The table lists the defect formation energy and outward shift of the neighbours of 14 nitrogen vacancies, all calculated with MACE-MPA-0 in MACE.

\begin{tabular}{lrrrr}
\hline
crystal & crystal structure & defect & defect formation energy (eV) & mean outward shift of neighbours (Å) \\
\hline
YSc4N5 & I4/mmm & N vacancy (next to 5 Sc and 1 Y), cell of 49 atoms & 2.9 & 0.135 \\
Sc3AlGaN5 & Cm & N vacancy (next to 1 Al and 5 Sc), cell of 29 atoms & 3.2 & 0.097 \\
SiGe4SnN8 & I-4 & N vacancy (next to 2 Ge and 1 Si), cell of 27 atoms & 2.1 & 0.076 \\
Zr2HfTiN4 & Pmm2 & N vacancy (site 2 of 4), cell of 31 atoms & 3.1 & 0.048 \\
Hf8N5 & P-4m2 & N vacancy (site 1 of 4), cell of 25 atoms & -0.1 & 0.033 \\
Sc2Al3InN6 & Amm2 & N vacancy (site 2 of 6), cell of 23 atoms & 1.4 & 0.005 \\
Ta6CN2 & P-31m & N vacancy, cell of 26 atoms & 3.2 & 0.004 \\
ScAl2InN4 & P3m1 & N vacancy (next to 3 Al and 1 Sc), cell of 31 atoms & 4.2 & -0.012 \\
Al2Ga3InN6 & Cm & N vacancy (next to 1 Al and 3 Ga), cell of 23 atoms & 3.8 & -0.061 \\
Al5GaN6 & R3 & N vacancy (site 4 of 4), cell of 47 atoms & 4.6 & -0.085 \\
Si5Ge7N16 & P1 & N vacancy (site 16 of 16), cell of 27 atoms & 3.0 & -0.106 \\
GaIn5N6 & P3m1 & N vacancy (site 2 of 6), cell of 35 atoms & 1.1 & -0.128 \\
Al2Ga3P3N2 & R3m & N vacancy (1-fold site), cell of 29 atoms & 2.0 & -0.300 \\
AlInSbN & R3m & N vacancy, cell of 27 atoms & 0.8 & -0.850 \\
\hline
\end{tabular}

For these crystals, knowing the defect formation energy says little about the outward shift of the neighbours. At 4.6 eV, the defect formation energy of the N vacancy in Al5GaN6 is the highest in the set. That of the N vacancy in Hf8N5, -0.1 eV, is the lowest.